**Volume per atom, maximum zone-centre phonon frequency without LO shift and Young's modulus of crystals that contain selenium**

Below are the volume per atom, maximum zone-centre phonon frequency without LO shift and Young's modulus of 10 crystals that contain selenium. They were calculated with PET-MAD-S 1.6+D3(BJ). The program was UPET 0.3.1. The formula of each crystal gives its mean atomic mass. No calculation is involved in that value.

```
crystal      structure  mean atomic mass (u)  volume per atom (Å³)  max. phonon at Γ, no LO shift (cm⁻¹)  Young's modulus (GPa)
BiAsTe2Se          R3m                   124                  29.6                                 203.1                  47.91
GaIn3Se4            Pm                    91                  27.9                                 260.9                  43.15
BiSbSe3             Cm                   114                  27.9                                 198.9                  51.17
AlAuSeS             Cc                    84                  22.3                                 440.4                  47.37
Ga2In2TeSe3         Pm                    92                  28.3                                 258.6                  39.80
ZrHf3Te3Se5         Pm                   117                  27.1                                 241.0                  50.42
WMo3Se2S6         Pmm2                    68                  18.5                                 430.5                  97.04
In4Se3S         Pmn2_1                    91                  28.6                                 283.0                  39.19
GaIn3Se4          P3m1                    91                  28.2                                 261.5                  41.17
Mo4TeSeS6           Pm                    65                  19.0                                 433.9                  91.50
```

Among these crystals, the Young's modulus is highest for WMo3Se2S6 (97.04 GPa). It is lowest for In4Se3S (39.19 GPa). In most cases, the crystal with the larger volume per atom has the lower Young's modulus. BiAsTe2Se and GaIn3Se4 (P3m1) go against this tendency. The volume per atom of BiAsTe2Se is larger, at 29.6 Å³ against 28.2 Å³. Yet its Young's modulus is higher, at 47.91 GPa against 41.17 GPa. Another counterexample involves BiSbSe3 and AlAuSeS. Of the two, BiSbSe3 has the larger volume per atom: 27.9 Å³, while AlAuSeS has 22.3 Å³. Still, BiSbSe3 has a Young's modulus of 51.17 GPa, which is higher than the 47.37 GPa of AlAuSeS. The mean Young's modulus is 40.83 GPa for the 4 crystals that contain indium. It is 64.23 GPa for all other crystals. Not every crystal here has necessarily been made. The calculations cannot tell us which ones can be. Some exist only on paper.